Table of films with (010) faces that contain molybdenum with density of states near the Fermi level, work function, mean nearest-neighbour distance and surface energy

The table lists 10 films with (010) faces that contain molybdenum. For each crystal it gives the density of states near the Fermi level, work function, mean nearest-neighbour distance and surface energy. All values were calculated with r2SCAN in VASP 6.6.1.

| crystal | crystal structure | film | DOS within 0.2 eV of the Fermi level (states/eV per atom) | work function (eV) | mean nearest-neighbour distance (Å) | surface energy (J/m²) |
|---|---|---|---|---|---|---|
| TiMo(010) | Cmmm | 6.9 Å | 1.2 | 4.74 | 2.666 | 2.351 |
| Ta2WMo2(010) | Fmmm | 4.6 Å | 1.1 | 4.61 | 2.619 | 2.892 |
| WMo2(010) | Fmmm | 4.4 Å | 0.9 | 4.48 | 2.574 | 3.027 |
| Zr3Ru2MoSi3(010) | Amm2 | 5.9 Å | 0.8 | 3.93 | 2.555 | 2.632 |
| NbWMo(010) | Fmm2 | 11.3 Å | 0.7 | 4.60 | 2.721 | 2.956 |
| MoSiGe(010) | Fdd2 | 11.0 Å | 0.6 | 4.31 | 2.497 | 1.494 |
| W3MoSi8(010) | Cmmm | 7.8 Å | 0.5 | 4.59 | 2.523 | 2.567 |
| HfNb2MoC4(010) | C2/m | 7.9 Å | 0.5 | 3.69 | 2.115 | 3.130 |
| ZrMo2N3(010) | Cmc2_1 | 15.0 Å | 0.4 | 3.94 | 2.154 | 1.873 |
| MoP2(010) | Cmc2_1 | 22.3 Å | 0.2 | 4.87 | 2.264 | 1.378 |

NbWMo(010) has the largest mean nearest-neighbour distance in the table, at 2.721 Å. HfNb2MoC4(010) has the smallest, at 2.115 Å. The mean nearest-neighbour distance mostly grows with the density of states near the Fermi level. A few crystals may break this pattern. An exception: Ta2WMo2(010) has a density of states near the Fermi level of 1.1 states/eV per atom, above the 0.7 states/eV per atom of NbWMo(010). Its mean nearest-neighbour distance, 2.619 Å, is smaller than the 2.721 Å of NbWMo(010).